**Calculated values for films with (10-11) faces, surface energy and mean nearest-neighbour distance**

Using SevenNet-0 in SevenNet 0.13.0, we computed the surface energy and mean nearest-neighbour distance of 13 films with (10-11) faces. The table summarizes what came out.

```
crystal          crystal structure    film  surface energy (J/m²)  mean nearest-neighbour distance (Å)
LaAl2Pb2(10-11)              P-3m1  10.9 Å                  0.553                                 3.00
CaMg2Sb2(10-11)              P-3m1  10.6 Å                  0.540                                 2.90
Al4Cd(10-11)                  R-3m   7.5 Å                  0.505                                 2.78
BaCd2P2(10-11)               P-3m1  10.3 Å                  0.320                                 2.76
Ta6Nb(10-11)                   R-3   8.2 Å                  2.624                                 2.75
LaCu2(10-11)                P6/mmm  10.5 Å                  0.688                                 2.64
Rh(10-11)                      hcp   4.2 Å                  1.594                                 2.55
Al3Cu2(10-11)                 R-3m   9.8 Å                  0.886                                 2.49
In2O3(10-11)                  R-3c   4.6 Å                  0.964                                 2.08
ZrB2(10-11)                 P6/mmm   8.6 Å                  2.245                                 2.00
TaN(10-11)                   P-62m   4.9 Å                  1.411                                 2.00
TiB2(10-11)                 P6/mmm  12.1 Å                  2.549                                 1.93
Al2O3(10-11)                  R-3c   4.0 Å                  1.814                                 1.74
```

In most rows, a higher surface energy is paired with a smaller mean nearest-neighbour distance. Treat this as a tendency, not a rule. Ta6Nb(10-11) and TaN(10-11) go against this tendency. The surface energy of Ta6Nb(10-11) (2.624 J/m²) is higher than that of TaN(10-11) (1.411 J/m²), yet its mean nearest-neighbour distance (2.75 Å) is larger than the mean nearest-neighbour distance of TaN(10-11) (2.00 Å). The highest surface energy in the table belongs to Ta6Nb(10-11), and the lowest surface energy belongs to BaCd2P2(10-11).